## Work function and density of states near the Fermi level across a set of films with (11-20) faces that contain carbon

For 10 films with (11-20) faces that contain carbon, we calculated the work function and density of states near the Fermi level with LDA in GPAW 26.7.0, and the results are listed in the table. The structures used here had already been relaxed with another method, PBE.

```
crystal	crystal structure	film	work function (eV)	DOS within 0.2 eV of the Fermi level (states/eV per atom)
Mo5Si2C3(11-20)	–	7 Å, Si at the surface	4.99	0.60
Mo5P2C3(11-20)	–	7 Å, P at the surface	4.80	0.57
MoC(11-20)	WC type	7.3 Å	4.57	0.48
WSiC2(11-20)	R3m	9.3 Å	4.93	0.41
Si3GeSn2C4(11-20)	P3m1	6.9 Å	4.57	0.20
TiMoC(11-20)	P3m1	6.0 Å	3.84	0.90
TiWC(11-20)	P3m1	7.5 Å	3.95	0.82
Ge2PbC(11-20)	P-6m2	5.9 Å	4.25	0.37
SnGeSiC(11-20)	P3m1	5.6 Å	5.12	0.39
Mo5Ge2C3(11-20)	–	7 Å, Ge at the surface	4.94	0.63
```

If you look for a link between density of states near the Fermi level and work function in these data, you will not find a clear one. The density of states near the Fermi level runs from 0.20 states/eV per atom for Si3GeSn2C4(11-20) up to 0.90 states/eV per atom for TiMoC(11-20).